This table holds the outward shift of the neighbours, defect formation energy and maximum shift of a host atom for 16 point defects in crystals that contain silicon. None of it is measured: the numbers were computed with SevenNet-l3i5, using SevenNet.

| crystal | crystal structure | defect | mean outward shift of neighbours (Å) | defect formation energy (eV) | max. shift of a host atom (Å) |
|---|---|---|---|---|---|
| SiGe2 | Imm2 | Ge vacancy (next to 1 Ge and 3 Si), cell of 29 atoms | −0.343 | 2.3 | 0.39 |
| Si3Ge5 | Cm | Ge vacancy (site 10 of 10), cell of 31 atoms | −0.336 | 1.7 | 0.37 |
| Si5Ge3 | R3m | Ge vacancy (site 3 of 3), cell of 31 atoms | −0.278 | 2.7 | 0.28 |
| Si7Ge3 | R3m | Si vacancy (site 1 of 7), cell of 29 atoms | −0.215 | 2.5 | 0.35 |
| ZrSi2 | Cmcm | Zr vacancy, cell of 29 atoms | −0.154 | 2.0 | 0.21 |
| Ge2SiN4 | I-42d | N vacancy, cell of 27 atoms | −0.142 | 2.5 | 0.25 |
| LaRhSi3 | I4mm | Rh vacancy, cell of 24 atoms | −0.115 | 2.9 | 0.43 |
| Si2GeN4 | P2_1/m | N vacancy (site 4 of 4), cell of 27 atoms | −0.107 | 2.7 | 0.19 |
| Si3N4 | P6_3/m | N vacancy (site 2 of 2), cell of 41 atoms | −0.093 | 3.3 | 0.11 |
| SiC | P6_3mc | C vacancy (site 1 of 3), cell of 47 atoms | −0.071 | 2.4 | 0.12 |
| HfTiSiGe | Pm | Ge vacancy (next to 3 Hf, 2 Si and 4 Ti), cell of 31 atoms | −0.043 | 1.9 | 0.20 |
| LiAlSi | P4/nmm | Si-on-Al antisite, cell of 24 atoms | 0.026 | 0.7 | 0.11 |
| SiGeSn2O8 | Cmm2 | O vacancy (site 4 of 4), cell of 23 atoms | 0.033 | 3.8 | 0.57 |
| SiGe | Pmc2_1 | Ge-on-Si antisite (next to 3 Ge and 1 Si), cell of 24 atoms | 0.044 | 0.0 | 0.05 |
| SiGeSnN4 | P2_1/m | Ge-on-Si antisite, cell of 28 atoms | 0.087 | 2.2 | 0.10 |
| FeNiSi4 | R-3m | Si-on-Ni antisite, cell of 24 atoms | 0.106 | 2.2 | 0.11 |

Crystals with a larger maximum shift of a host atom tend to have a smaller outward shift of the neighbours, though this is a tendency and not a strict rule. An exception to watch for is the O vacancy in SiGeSn2O8. Its maximum shift of a host atom of 0.57 Å is above the 0.21 Å of the Zr vacancy in ZrSi2, and still its outward shift of the neighbours (0.033 Å) is larger than that of the Zr vacancy in ZrSi2 (−0.154 Å). Of all the entries, the Si-on-Ni antisite in FeNiSi4 has the largest outward shift of the neighbours, at 0.106 Å, and the Ge vacancy in SiGe2 has the smallest, at −0.343 Å.

Defects are neutral throughout, and each energy is for atoms exchanged with the pure elements.